The minimum direct gap and volume per atom of 10 crystals of space group Amm2 have been calculated with PBE+D3(BJ), using VASP 6.6.1. The results are collected in the following table.

\begin{tabular}{lrr}
\hline
crystal & minimum direct gap (eV) & volume per atom (Å³) \\
\hline
Sb2Br5Cl & 2.9 & 34.2 \\
MgGeO2 & 1.4 & 11.6 \\
Al3B3As4P2 & 0.6 & 19.9 \\
In2B4P3N3 & 0.6 & 15.1 \\
Al2B4P3N3 & 1.3 & 13.3 \\
MgPbO2 & 1.2 & 14.2 \\
Zn5CdS6 & 1.3 & 22.8 \\
MgSnO2 & 1.3 & 13.6 \\
Al2InBN4 & 0.2 & 14.2 \\
Sn3PbO4 & 1.6 & 18.1 \\
\hline
\end{tabular}

For Sb2Br5Cl a volume per atom of 34.2 Å³ was obtained, the largest in the set, and for MgGeO2 one of 11.6 Å³, the smallest. The values show no evident connection between the volume per atom and the minimum direct gap. The volume per atom is seen to rise at every step of the series MgGeO2 11.6 Å³, MgSnO2 13.6 Å³, MgPbO2 14.2 Å³, in which a single element is replaced by the next one down its group.